Computed mean nearest-neighbour distance and transverse speed of sound for a set of crystals of space group P4/mmm

For 12 crystals of space group P4/mmm, the mean nearest-neighbour distance and transverse speed of sound were calculated with vdW-DF-cx using SIESTA 5.4.2, and the results are collected in the following table.

| crystal | mean nearest-neighbour distance (Å) | transverse speed of sound (km/s) |
|---|---|---|
| Ca2SeS | 2.895 | 3.443 |
| KLaSn2O6 | 2.210 | 3.710 |
| VGa | 2.638 | 2.870 |
| Li2SnPb | 3.030 | 1.483 |
| YPbPS | 2.886 | 2.653 |
| TiVN2 | 2.081 | 5.645 |
| Sc2AlInN4 | 2.117 | 5.071 |
| Na2BrF | 2.768 | 2.480 |
| Sc2AlGaN4 | 2.145 | 5.699 |
| TiPbSO2 | 2.232 | 3.161 |
| RbSr3AsSe2 | 3.075 | 2.176 |
| YPbPTe | 3.036 | 2.325 |

In these crystals, a higher transverse speed of sound generally goes along with a smaller mean nearest-neighbour distance. A counterexample is provided by Ca2SeS, whose transverse speed of sound of 3.443 km/s is higher than the 2.870 km/s of VGa, while its mean nearest-neighbour distance of 2.895 Å is larger than that of VGa, which is 2.638 Å.

Separating the table into the 3 crystals that contain nitrogen and the rest gives mean values of the transverse speed of sound of 5.472 km/s and 2.700 km/s respectively. The two ends of the range in transverse speed of sound are marked by Sc2AlGaN4, with 5.699 km/s, and by Li2SnPb, with 1.483 km/s.